Below are 11 crystals of space group I-4 that contain oxygen. For each one, the table shows the mean nearest-neighbour distance and effective electron mass that come out of our PBEsol calculations in Quantum ESPRESSO.

| crystal | mean nearest-neighbour distance (Å) | electron mass (mₑ) |
|---|---|---|
| BaW2PbO8 | 1.9386 | 1.1 |
| GaPO4 | 1.5917 | 0.6 |
| BaWMoPbO8 | 1.9311 | 2.0 |
| BPO4 | 1.4791 | 0.6 |
| CuAuRe2O8 | 1.8325 | 1.0 |
| WMoPb2O8 | 1.9217 | 1.1 |
| AlPO4 | 1.5713 | 0.6 |
| LiLaW2O8 | 1.9050 | 1.9 |
| ZnAgAsO4 | 1.8458 | 0.3 |
| ZrHfGe2O8 | 1.8389 | 0.9 |
| SiGeSn2O8 | 1.7859 | 0.2 |

The table shows a clear tendency. Crystals whose mean nearest-neighbour distance is larger mostly have an effective electron mass that is larger too. SiGeSn2O8 breaks this: its mean nearest-neighbour distance is 1.7859 Å against 1.4791 Å for BPO4, so it has the larger mean nearest-neighbour distance, yet its effective electron mass of 0.2 mₑ is smaller than the 0.6 mₑ of BPO4.